Here you find calculated mean nearest-neighbour distance and Young's modulus for 11 crystals of space group Pnma. The method is MACE-MPA-0+D3(BJ), and the program is MACE 0.3.16.

```
crystal,mean nearest-neighbour distance (Å),Young's modulus (GPa)
Zn2BrN,2.07,54.7
Lu3NbO7,2.08,192.7
Y3NbO7,2.11,177.8
ScTa3O9,1.99,175.0
Sb2Te3,2.91,24.8
MgGeO3,1.93,297.2
LaLuSe3,2.78,72.7
Sb2Se2S,2.63,32.3
Li3NO4,1.59,94.2
Sb2SeS2,2.57,36.0
AlHO2,1.37,273.8
```

Of all crystals in the table, Sb2Te3 has the largest mean nearest-neighbour distance (2.91 Å). AlHO2 has the smallest mean nearest-neighbour distance (1.37 Å). As a rule, a higher Young's modulus comes with a smaller mean nearest-neighbour distance. There may be exceptions. Take Lu3NbO7 and Li3NO4. The Young's modulus of Lu3NbO7 is higher (192.7 GPa vs. 94.2 GPa), but its mean nearest-neighbour distance is larger (2.08 Å vs. 1.59 Å). This goes against the trend. Likewise, Y3NbO7 does not follow the trend when set against Zn2BrN. Its Young's modulus is higher (177.8 GPa versus 54.7 GPa). But its mean nearest-neighbour distance is larger (2.11 Å versus 2.07 Å).